## Mean nearest-neighbour distance and band gap of crystals of space group P-4m2

The mean nearest-neighbour distance and band gap shown below were not measured but calculated, with r2SCAN+D3(BJ) in GPAW 26.7.0, for 10 crystals of space group P-4m2. We should keep in mind that the mean atomic mass is fixed by the formula and is therefore not a calculated result.

| crystal | mean nearest-neighbour distance (Å) | mean atomic mass (u) | band gap (eV) |
|---|---|---|---|
| HgIBr | 2.748 | 136 | 1.306 |
| ZnCdTe2 | 2.683 | 108 | 1.449 |
| In2AsP | 2.573 | 84 | 0.603 |
| GaInAs2 | 2.508 | 84 | 0.401 |
| AlSbP2 | 2.446 | 53 | 0.000 |
| Al2AsP | 2.394 | 40 | 1.579 |
| Ga2AsP | 2.392 | 61 | 1.598 |
| Ga3CuP2Se2 | 2.370 | 62 | 0.881 |
| Ga2AsN | 2.138 | 57 | 0.000 |
| B2AsP | 1.993 | 32 | 1.284 |

Of all the crystals listed, HgIBr has the largest mean nearest-neighbour distance (2.748 Å) and B2AsP the smallest (1.993 Å). As a rule of thumb for this table, a larger mean nearest-neighbour distance mostly comes with a higher mean atomic mass, even if not every pair of crystals follows it. An exception can be found in AlSbP2 and Ga3CuP2Se2. With 2.446 Å, AlSbP2 has a larger mean nearest-neighbour distance than Ga3CuP2Se2 with 2.370 Å, yet its mean atomic mass (53 u) is lower than the mean atomic mass of Ga3CuP2Se2 (62 u). When only one element changes, moving down a group of the periodic table, we might expect a steady trend. In the series B2AsP 1.993 Å, Al2AsP 2.394 Å, Ga2AsP 2.392 Å, In2AsP 2.573 Å, however, the mean nearest-neighbour distance neither rises nor falls all the way.